### Crystals of 5 elements: calculated band gap, mean nearest-neighbour distance and effective hole mass

The table lists band gap, mean nearest-neighbour distance and effective hole mass for 11 crystals of 5 elements, all calculated at the PBE+D3(BJ) level with VASP 6.6.1.

| crystal | structure | band gap (eV) | mean nearest-neighbour distance (Å) | hole mass (mₑ) |
|---|---|---|---|---|
| Mg3Zn2CdSe3S3 | P31m | 1.8 | 2.4156 | 0.4 |
| ZnCdAsPS6 | P1 | 1.7 | 2.2062 | 0.9 |
| MgCdGeSnO6 | R3 | 1.5 | 1.9891 | 2.0 |
| SbAsSeSI2 | Pm | 1.2 | 2.6662 | 1.0 |
| Al2Ga2In4Se5S3 | Pm | 0.9 | 2.4624 | 0.3 |
| AlGa3In4Se5S3 | Pm | 0.7 | 2.4749 | 0.2 |
| BiSbTeSeS | R3m | 0.7 | 2.8477 | 0.3 |
| Bi2Sb2Te2Se3S | R3m | 0.5 | 2.8524 | 0.2 |
| GaIn3TeSe2S | P31m | 0.4 | 2.5966 | 0.2 |
| InBi2SbTe4S2 | Pm | 0.4 | 2.8830 | 0.2 |
| InBi2SbTeSe5 | Cm | 0.3 | 2.8148 | 0.2 |

At 2.8830 Å, the mean nearest-neighbour distance of InBi2SbTe4S2 is the largest in the set, while MgCdGeSnO6 sits at the bottom with 1.9891 Å. In general, the mean nearest-neighbour distance falls as the band gap rises, with a few departures. Not every pair fits. BiSbTeSeS has 0.7 eV for the band gap and GaIn3TeSe2S has 0.4 eV, but the mean nearest-neighbour distance of BiSbTeSeS (2.8477 Å) is larger than that of GaIn3TeSe2S (2.5966 Å). Compare Mg3Zn2CdSe3S3 with MgCdGeSnO6 as well. The band gap of Mg3Zn2CdSe3S3 is larger (1.8 eV vs 1.5 eV), while the mean nearest-neighbour distance of Mg3Zn2CdSe3S3 is larger (2.4156 Å vs 1.9891 Å).

With PBE+D3(BJ), calculated band gaps usually come out smaller than measured values.